The table lists outward shift of the neighbours and defect formation energy for 7 point defects in crystals that contain gallium. All values were calculated with PBE in Quantum ESPRESSO.

```
crystal,crystal structure,defect,mean outward shift of neighbours (Å),defect formation energy (eV)
AlGaNi2,Heusler,"Ga vacancy, cell of 31 atoms",-0.02,1.73
AlGaO3,C2/m,"O vacancy (1-fold site), cell of 29 atoms",0.09,5.36
Al5GaIn2N8,P3m1,"Al vacancy (site 5 of 5), cell of 47 atoms",0.33,8.37
AlGa5P6,P3m1,"Ga-on-P antisite (site 2 of 6), cell of 36 atoms",0.07,2.43
Al2GaInO6,P-3m1,"O vacancy (next to 1 Al and 3 Ga), cell of 29 atoms",-0.01,5.08
AlGaIn2As4,P-42m,"Al-on-In antisite, cell of 32 atoms",-0.14,-0.49
AlGaIn2O6,R3,"Ga-on-Al antisite, cell of 40 atoms",0.06,2.86
```

A tendency is seen: as the defect formation energy rises, the outward shift of the neighbours mostly rises with it. Against this trend, the outward shift of the neighbours of the O vacancy in Al2GaInO6 (-0.01 Å) is smaller than that of the Ga-on-P antisite in AlGa5P6 (0.07 Å), even though the defect formation energy of the O vacancy in Al2GaInO6 (5.08 eV) is higher than that of the Ga-on-P antisite in AlGa5P6 (2.43 eV). The outward shift of the neighbours ranges from -0.14 Å for the Al-on-In antisite in AlGaIn2As4 to 0.33 Å for the Al vacancy in Al5GaIn2N8. The defects carry no charge. Atoms are exchanged with the pure elements in the energies given.